**Crystals with the cubic perovskite structure and their lattice parameter a and density**

This table covers 7 crystals with the cubic perovskite structure. It shows the lattice parameter a and density of each. The values were computed with PET-OMat-S+D3(BJ), using UPET.

```
crystal   a (Å)  density (g/cm³)
CsCdBr3  5.5441             4.73
RbMnF3   4.2835             4.17
RbFeF3   4.2142             4.40
BaZrO3   4.2106             6.15
SrSnO3   4.0870             6.19
CaHfO3   4.0796             6.52
KMgF3    4.0155             3.09
```

CaHfO3 has the highest density in the table, at 6.52 g/cm³. KMgF3 has the lowest, at 3.09 g/cm³. In this table, the lattice parameter a and the density show no clear relation.

Split the table by whether the crystals contain oxygen. The 3 that do have a mean density of 6.29 g/cm³. The rest have 4.10 g/cm³. A similar lattice parameter a does not mean a similar density. RbFeF3 and BaZrO3 show this. Their lattice parameters a are 4.2142 Å and 4.2106 Å, their densities 4.40 g/cm³ and 6.15 g/cm³.